### Computed volume per atom and density for crystals of space group P4mm

For 10 crystals of space group P4mm, the volume per atom and density were calculated with SevenNet-0 using SevenNet and are given below. The mean atomic mass is not a calculated result but follows from the chemical formula.

| crystal | mean atomic mass (u) | volume per atom (Å³) | density (g/cm³) |
|---|---|---|---|
| Mn2Ni3Pt3 | 108.9 | 13.1 | 13.77 |
| MnFe2Pd5Pt2 | 108.9 | 14.1 | 12.83 |
| Co3Ni3Ru2 | 69.4 | 11.5 | 9.98 |
| Mn3Fe3Ni2 | 56.2 | 10.8 | 8.62 |
| Pd2SiGe | 78.4 | 15.5 | 8.41 |
| SrCaMn2Bi4 | 134.2 | 29.0 | 7.68 |
| PbZrO3 | 69.3 | 15.2 | 7.56 |
| TiVMnCo | 53.2 | 12.4 | 7.11 |
| Re2WMoO12 | 52.8 | 14.1 | 6.19 |
| SrCaTiSnO6 | 39.0 | 13.0 | 4.98 |

With 13.77 g/cm³, Mn2Ni3Pt3 shows the highest density. SrCaTiSnO6 shows the lowest, with 4.98 g/cm³. A higher mean atomic mass mostly goes with a higher density. SrCaMn2Bi4 departs from this trend: its mean atomic mass of 134.2 u exceeds the 69.4 u of Co3Ni3Ru2, yet its density of 7.68 g/cm³ is lower than the 9.98 g/cm³ of Co3Ni3Ru2. Comparing SrCaMn2Bi4 with Co3Ni3Ru2, the former has the heavier atoms yet the lower density. The difference in volume per atom, 29.0 Å³ versus 11.5 Å³, explains this.